Each of the 8 films with (0001) faces in the table was calculated with HSE06@PBE using GPAW, and the columns give their ionisation energy, band gap and electron affinity. The atomic positions and cell shapes had already been relaxed with LDA before the present calculations.

```
crystal	crystal structure	film	ionisation energy (eV)	band gap (eV)	electron affinity (eV)
KLiNb2O6(0001)	–	9 Å, K at the surface	4.51	4.08	0.4
NaLiNb2O6(0001)	–	9 Å, Na at the surface	6.02	5.53	0.5
Al2O3(0001)	–	9 Å, Al at the surface	7.70	6.38	1.3
SiSn(0001)	R-3m	13.7 Å, H-capped	4.83	1.19	3.6
In2O3(0001)	R-3c	4.8 Å	6.65	2.75	3.9
Ag3AuS2(0001)	R32	8.2 Å	6.63	1.96	4.7
In2S3(0001)	R-3c	8.7 Å	7.44	2.71	4.7
GeO2(0001)	P3_221	7.5 Å	9.56	4.75	4.8
```

The highest ionisation energy in the table belongs to GeO2(0001) (9.56 eV), the lowest to KLiNb2O6(0001) (4.51 eV). Crystals with a larger electron affinity tend to have a higher ionisation energy as well, although the trend is not without exceptions. Ag3AuS2(0001) and Al2O3(0001) show that the rule can fail. The electron affinity is larger for Ag3AuS2(0001) (4.7 eV) than for Al2O3(0001) (1.3 eV), whereas the ionisation energy is lower for Ag3AuS2(0001) (6.63 eV) than for Al2O3(0001) (7.70 eV).